**Exercise: band gaps for crystals that contain selenium**

The table holds calculated band gaps for 9 crystals that contain selenium. The method was LDA, and the program was GPAW. The atomic positions and cells had already been relaxed with r2SCAN. Note the mean atomic mass column. It is taken from the formula, not from the calculations.

| crystal | structure | mean atomic mass (u) | band gap (eV) |
|---|---|---|---|
| Hg2PbTe2Se | Cm | 157 | 0.4 |
| Pb6Te3Se2S | Cm | 151 | 0.5 |
| Hg6TeSe3S2 | Pm | 136 | 0.0 |
| Lu2Se3 | R-3c | 117 | 1.8 |
| Ga2TeSeS | Cc | 76 | 1.7 |
| Sr2SeS | R-3m | 72 | 2.1 |
| Al3GaSe6 | Cm | 62 | 0.8 |
| Zn2BeSe2S | Imm2 | 55 | 1.9 |
| Mg2CdSeS2 | Cmc2_1 | 51 | 2.1 |

There is a trend. A larger band gap tends to go with a lower mean atomic mass. Not every pair follows the trend. Take Lu2Se3 and Al3GaSe6, with a band gap of 1.8 eV and 0.8 eV. The mean atomic mass values are 117 u and 62 u. So the mean atomic mass of Lu2Se3 is higher, against the trend.

Band gaps calculated with LDA are usually smaller than measured ones.